Crystals of space group R-3m: formation energy and volume per atom

This table collects formation energy and volume per atom for 10 crystals of space group R-3m, each calculated with PBEsol in the unnamed plane-wave code.

```
crystal,formation energy (eV/atom),volume per atom (Å³)
Ac4CdHgGe2,-0.4921,29.9
CuAgI2,-0.1787,24.3
MgTi,0.2026,18.6
InCu,0.1856,17.3
Th2Zn17,-0.2315,15.6
Zr3C2,-0.8010,15.3
FeNiSi4,-0.4797,12.7
ZrHfO4,-3.4854,10.8
TiWC2,-0.5252,10.0
Li4NbZn3O8,-1.8742,9.4
```

At the top of the range in formation energy stands MgTi with 0.2026 eV/atom. At the bottom stands ZrHfO4 with −3.4854 eV/atom. Crystals with a larger volume per atom mostly have a higher formation energy as well. Ac4CdHgGe2 and InCu go against this: Ac4CdHgGe2 has the larger volume per atom of the two (29.9 Å³ against 17.3 Å³), yet its formation energy is lower, −0.4921 eV/atom against 0.1856 eV/atom.